The table lists the change in volume per atom, distance to the site's neighbours and substitution energy of 11 mercury-doped crystals, which we calculate with MACE-MPA-0 in MACE 0.3.16.

```
crystal	crystal structure	defect	change in volume (%)	mean distance to neighbours (Å)	substitution energy (eV)
Li3TlTe3	Pm-3m	Hg-doped, cell of 28 atoms	-1.375	2.97	0.2
Li2AlPd	F-43m	Hg-doped, cell of 32 atoms	2.282	2.75	0.5
GaInCu2Se4	I-4	Hg-doped, cell of 32 atoms	1.561	2.68	1.1
SrLi4S2Br2	P4/mmm	Hg-doped, cell of 36 atoms	0.860	2.88	2.5
Al3Ru2	I4/mmm	Hg-doped, cell of 25 atoms	2.244	2.87	2.8
AlIn3O6	R3	Hg-doped, cell of 40 atoms	0.843	2.43	3.5
GaInCu2O4	P-3m1	Hg-doped, cell of 32 atoms	4.892	2.36	4.0
AlGa2N3	P3m1	Hg-doped, cell of 24 atoms	2.880	2.19	5.0
AlGaO3	R3c	Hg-doped, cell of 40 atoms	2.906	2.28	5.8
Al4GaInN6	P3m1	Hg-doped, cell of 36 atoms	2.346	2.25	6.4
LaAlO3	R-3c	Hg-doped, cell of 70 atoms	3.216	2.22	9.7
```

In most cases a larger change in volume per atom comes with a smaller distance to the site's neighbours. Hg-doped Al3Ru2 departs from this tendency. Its change in volume per atom is larger than that of Hg-doped AlIn3O6 (2.244 % against 0.843 %), but its distance to the site's neighbours is larger (2.87 Å against 2.43 Å).

Hg-doped GaInCu2O4 and Hg-doped AlGa2N3 also depart from the tendency. Hg-doped GaInCu2O4 has the larger change in volume per atom of the two, at 4.892 % against 2.880 %, yet its distance to the site's neighbours of 2.36 Å is larger than the 2.19 Å of Hg-doped AlGa2N3. The 3 crystals that contain lithium have a mean change in volume per atom of 0.589 %, and the others have one of 2.611 %.